The table below lists the elastic constant C33 and minimum optical phonon frequency of 9 crystals that contain tantalum, calculated with GFN1-xTB in tblite.

```
crystal           C33 (GPa)  min. optical phonon at Γ (cm⁻¹)
TaSi3Ge3C (P3m1)      188.5                               42
TaSi5C6 (P31m)        360.9                              129
TaSi3Ge4 (P-4m2)      128.0                               22
TaW6 (I4/mmm)         442.0                               90
TaWMo2S8 (P3m1)        88.9                               14
TaMo3S8 (P-6m2)        86.8                               13
TaW3S8 (P-6m2)         85.9                               11
TaW2MoS8 (P-6m2)       88.8                               13
TaSi4Ge5 (I-4m2)      124.4                               22
```

- We can see a general tendency here: where the elastic constant C33 is higher, the minimum optical phonon frequency is mostly higher as well.
- TaW6 is one case that doesn't fit. Its elastic constant C33 of 442.0 GPa is higher than the 360.9 GPa of TaSi5C6. Its minimum optical phonon frequency of 90 cm⁻¹ is lower than the 129 cm⁻¹ of TaSi5C6.
- The minimum optical phonon frequency is highest for TaSi5C6, where it reaches 129 cm⁻¹, and lowest for TaW3S8, where it comes to 11 cm⁻¹.